Ionisation energy and band gap of films that contain boron

In this example, 15 films that contain boron are compared. Their ionisation energy and band gap were calculated with PBE, using GPAW. For the relaxation of the crystal structures, which was done before these calculations, PBEsol had been used.

```
crystal,crystal structure,film,ionisation energy (eV),band gap (eV)
LiBeBO3(010),P-1,11.9 Å,5.67,4.61
AlB3As2P2(010),Cm,3.4 Å,5.47,1.35
Al3Ga2B5N10(11-20),–,"7 Å, Ga at the surface",5.12,2.02
BP(110),–,"10 Å, P at the surface",5.36,0.51
BN(11-20),wurtzite,12.7 Å,6.69,4.02
LiGeBO4(100),I-4,11.3 Å,7.18,3.56
BAs(110),zinc blende,6.8 Å,5.23,0.43
B3PN2(11-20),P3m1,5.5 Å,5.05,1.10
InBP2(11-20),R3m,3.6 Å,5.21,1.23
BC2N(110),P222_1,5.1 Å,5.63,1.40
B2SbAs(11-20),R3m,3.5 Å,5.11,1.02
GaBSb2(11-20),P3m1,7.9 Å,4.56,0.38
AlGaB2N4(010),Cm,4.2 Å,5.39,1.50
AlBN2(010),Pmc2_1,10.0 Å,5.23,2.11
B2PN(11-20),P3m1,8.6 Å,4.70,0.79
```

As a rule, crystals with a larger band gap are seen to have a higher ionisation energy as well, although there are exceptions. An exception to this tendency is formed by Al3Ga2B5N10(11-20) and BP(110). The band gap of Al3Ga2B5N10(11-20) is larger (2.02 eV against 0.51 eV), yet its ionisation energy (5.12 eV) is lower than that of BP(110) (5.36 eV).